# Calculated work function, surface energy and mean nearest-neighbour distance: films that contain zirconium

Here you find 11 films that contain zirconium. For each of them, the work function, surface energy and mean nearest-neighbour distance were calculated with PBE in the unnamed code, and the table shows the results.

<table>
<tr><th>crystal</th><th>crystal structure</th><th>film</th><th>work function (eV)</th><th>surface energy (J/m²)</th><th>mean nearest-neighbour distance (Å)</th></tr>
<tr><td>ZrN(10-10)</td><td>NiAs type</td><td>11.1 Å</td><td>3.41</td><td>2.049</td><td>2.2538</td></tr>
<tr><td>ZrGa3(100)</td><td>I4/mmm</td><td>4.0 Å</td><td>3.89</td><td>1.260</td><td>2.6188</td></tr>
<tr><td>Zr2Au(100)</td><td>I4/mmm</td><td>8.3 Å</td><td>3.45</td><td>1.746</td><td>2.9412</td></tr>
<tr><td>ZrNiRuSi2(100)</td><td>I-4m2</td><td>3.8 Å</td><td>4.38</td><td>2.017</td><td>2.3315</td></tr>
<tr><td>Zr3Ta2C5(100)</td><td>R-3m</td><td>8.4 Å</td><td>4.59</td><td>4.014</td><td>2.1417</td></tr>
<tr><td>ZrHfN(100)</td><td>Pmn2_1</td><td>8.2 Å</td><td>3.18</td><td>2.260</td><td>2.1635</td></tr>
<tr><td>ZrHfN2(010)</td><td>C2/m</td><td>7.9 Å</td><td>3.86</td><td>2.451</td><td>2.1722</td></tr>
<tr><td>Zr3VRu3Si2(10-10)</td><td>P-62m</td><td>22.9 Å</td><td>3.47</td><td>2.542</td><td>2.5983</td></tr>
<tr><td>ZrGeTe(100)</td><td>P4/nmm</td><td>7.7 Å</td><td>4.26</td><td>1.099</td><td>2.8190</td></tr>
<tr><td>ZrNbN2(11-20)</td><td>P-6m2</td><td>4.6 Å</td><td>3.66</td><td>2.292</td><td>2.0469</td></tr>
<tr><td>ZrPtSn(110)</td><td>half-Heusler</td><td>6.8 Å</td><td>4.20</td><td>1.723</td><td>2.7250</td></tr>
</table>

Of all crystals in the table, Zr3Ta2C5(100) has the highest surface energy (4.014 J/m²), and ZrGeTe(100) has the lowest surface energy (1.099 J/m²). In most cases, the crystals whose mean nearest-neighbour distance is larger are those whose surface energy is lower. Not every pair fits. Take Zr3VRu3Si2(10-10) (mean nearest-neighbour distance 2.5983 Å, surface energy 2.542 J/m²) and ZrHfN(100) (mean nearest-neighbour distance 2.1635 Å, surface energy 2.260 J/m²): Zr3VRu3Si2(10-10) has the larger mean nearest-neighbour distance, yet its surface energy is higher. Zr3Ta2C5(100) (mean nearest-neighbour distance 2.1417 Å, surface energy 4.014 J/m²) and ZrHfN(100) (mean nearest-neighbour distance 2.1635 Å, surface energy 2.260 J/m²) show that two crystals with nearly equal mean nearest-neighbour distance can differ clearly in surface energy.